## Degrees of spin polarisation near the Fermi level for a set of crystals of space group P4/mmm

For 10 crystals of space group P4/mmm, the table gives the degrees of spin polarisation near the Fermi level. The calculations used WC as implemented in FLEUR MaX-R8.1. Structural relaxation had been done with PBEsol before these calculations. Mean atomic masses are taken from the formulas, not from the calculations.

```
crystal   degree of spin polarisation (%)  mean atomic mass (u)
CoNi                                71.80                    59
AlGaNi6                             34.56                    56
CoPt                                60.31                   127
Mn2Pd5Pt                             9.62                   105
CoPd                                75.06                    83
Al2CoIr                             19.08                    76
LaZn2Fe                             48.03                    81
Fe3Ni4Pt                            52.90                    75
FeCoNi6                             75.51                    58
KLaRu2O6                             7.66                    48
```

The degree of spin polarisation near the Fermi level ranges from 7.66 % for KLaRu2O6 to 75.51 % for FeCoNi6. No clear relation between the mean atomic mass and the degree of spin polarisation near the Fermi level is apparent in these data. Down the group, the degree of spin polarisation near the Fermi level does not change in one direction: CoNi 71.80 %, CoPd 75.06 %, CoPt 60.31 %.